# Calculated values of lattice parameter a and density for crystals of the Cu3Au type

Calculations with rSCAN in GPAW gave the lattice parameter a and density of 10 crystals of the Cu3Au type, which are listed in the table. Unlike the other columns, the mean atomic mass came from the formula rather than from the calculations.

```
crystal,a (Å),mean atomic mass (u),density (g/cm³)
NaPb3,4.8994,161.15,9.10
LaIn3,4.7593,120.84,7.45
LuTl3,4.6870,197.03,12.71
NaIn3,4.6466,91.86,6.08
YIn3,4.6060,108.34,7.36
LuIn3,4.5550,129.86,9.13
ScIn3,4.4840,97.35,7.17
NaGe3,4.2496,60.22,5.21
LuAl3,4.1653,63.98,5.88
VPd3,3.8812,92.55,10.51
```

Where the lattice parameter a was larger, the mean atomic mass was usually higher too. An exception appeared between NaIn3 and LuIn3. The lattice parameter a was 4.6466 Å for NaIn3 and 4.5550 Å for LuIn3, but the mean atomic mass was 91.86 u and 129.86 u, so the mean atomic mass of NaIn3 was lower. A further departure was recorded for NaGe3 relative to VPd3. Its lattice parameter a was larger (4.2496 Å against 3.8812 Å), and its mean atomic mass was nevertheless lower (60.22 u against 92.55 u). With an almost equal lattice parameter a, at 4.6870 Å and 4.6466 Å, LuTl3 and NaIn3 still differed in the mean atomic mass, at 197.03 u and 91.86 u.